Point defects in crystals that contain zinc: calculated gap between filled and empty levels and maximum atomic spin moment

For 9 point defects in crystals that contain zinc, the table gives the gap between filled and empty levels and maximum atomic spin moment. These values come from calculations with HSE06, carried out in VASP. Before these calculations, the structures had been relaxed with a different method, PBE.

```
crystal     crystal structure                                                              defect  gap between filled and empty levels (eV)  max. spin moment of an atom (μB)
ZnCdHgS3                 P3m1  Mn-doped, +2% biaxial strain in the (0001) plane, cell of 24 atoms                                     1.432                              4.48
MgZnSe2                 P-4m2                                                              25% Fe                                     2.563                              3.57
ZnWO4                    P2/c                                          Cu-doped, cell of 24 atoms                                     2.952                              0.80
Mg3ZnF8                  Pmmm                                          Ag-doped, cell of 36 atoms                                     2.251                              0.69
MgZn5S6                  P3m1                                           P-doped, cell of 36 atoms                                     0.000                              0.31
ZnSnS2                      –                                                     11.1% In, sheet                                     1.013                              0.26
Zn2SiO4                 I-42d                                           B-doped, cell of 28 atoms                                     0.665                              0.21
MgZnSeS                  P3m1                                    H interstitial, cell of 37 atoms                                     0.574                              0.19
Zn2Al3GaO8               R-3m                                 Zn-on-Al antisite, cell of 28 atoms                                     0.205                              0.17
```

On the whole, crystals with a larger maximum atomic spin moment also have a larger gap between filled and empty levels, though the pattern is not without exceptions. One exception is Mn-doped ZnCdHgS3 compared with Cu-doped ZnWO4. Although the maximum atomic spin moment of Mn-doped ZnCdHgS3 is larger, at 4.48 μB against 0.80 μB, its gap between filled and empty levels of 1.432 eV is smaller than the 2.952 eV of Cu-doped ZnWO4. Of all the crystals listed, Cu-doped ZnWO4 has the largest gap between filled and empty levels (2.952 eV) and P-doped MgZn5S6 the smallest (0.000 eV).